For 18 point defects in crystals that contain oxygen, the maximum gap near the Fermi level and maximum atomic spin moment were calculated in SIESTA with LDA. The results are tabulated here.

```
crystal     crystal structure                                      defect  max. gap near the Fermi level (eV)  max. spin moment of an atom (μB)
SrTiO3       cubic perovskite            O interstitial, cell of 41 atoms                               0.934                              1.08
Si3GeO8                    C2  Si vacancy (site 2 of 2), cell of 23 atoms                               2.677                              0.91
ScTaO4                     Pc                Ta vacancy, cell of 23 atoms                               2.555                              0.88
SiO2                   rutile                                     6.25% N                               4.868                              0.71
MoO3                        –                              8.33% P, sheet                               0.295                              0.69
SrO                 rock salt                   P-doped, cell of 32 atoms                               1.814                              0.63
Al3InO6                    R3                                     16.7% N                               2.611                              0.61
MgGaInO4                  R3m                Ga vacancy, cell of 27 atoms                               2.059                              0.59
Na2SiO3                Cmc2_1                   N-doped, cell of 36 atoms                               3.242                              0.51
Mg5ZnO6                  P2/m                                     8.33% N                               3.072                              0.49
Mg7ZnO8                  Cmmm                                    7.14% Au                               1.364                              0.47
K2SnO3                   Pnma                Sn vacancy, cell of 23 atoms                               1.436                              0.43
ZnO                  wurtzite                                     5.56% N                               0.852                              0.36
GaInO3                    R3c                Ga vacancy, cell of 39 atoms                               1.945                              0.34
Ga3InCu4O8               C2/m  Ga vacancy (site 1 of 2), cell of 31 atoms                               0.762                              0.28
Mg4GeSnO8                P3m1                  Li-doped, cell of 28 atoms                               2.476                              0.19
YClO                   P4/nmm                Cl vacancy, cell of 23 atoms                               3.510                              0.15
BaMoO4                 I4_1/a                  Na-doped, cell of 24 atoms                               3.713                              0.09
```

The maximum gap near the Fermi level and the maximum atomic spin moment show no consistent connection here. Of all entries, the O interstitial in SrTiO3 shows the largest maximum atomic spin moment (1.08 μB) and Na-doped BaMoO4 the smallest maximum atomic spin moment (0.09 μB).